This table holds calculated volume per atom and density for 7 crystals of space group R-3. I ran the calculations in VASP 6.6.1 at the r2SCAN level. I did not calculate the mean atomic mass. It follows directly from the formula of each crystal.

<table>
<tr><th>crystal</th><th>mean atomic mass (u)</th><th>volume per atom (Å³)</th><th>density (g/cm³)</th></tr>
<tr><td>Si</td><td>28.09</td><td>18.1</td><td>2.57</td></tr>
<tr><td>WCl6</td><td>56.65</td><td>27.6</td><td>3.41</td></tr>
<tr><td>Al2O3</td><td>20.39</td><td>8.9</td><td>3.81</td></tr>
<tr><td>GaH3O3</td><td>17.25</td><td>7.3</td><td>3.90</td></tr>
<tr><td>InH3O3</td><td>23.69</td><td>9.0</td><td>4.37</td></tr>
<tr><td>Se</td><td>78.97</td><td>29.7</td><td>4.41</td></tr>
<tr><td>In6WO12</td><td>56.04</td><td>12.4</td><td>7.52</td></tr>
</table>

In this table the highest density belongs to In6WO12, with 7.52 g/cm³, and the lowest density to Si, with 2.57 g/cm³. There is no clear tendency linking the density with the mean atomic mass among these crystals. In density, InH3O3 and Se are almost equal, at 4.37 g/cm³ and 4.41 g/cm³. In mean atomic mass they are not, at 23.69 u and 78.97 u.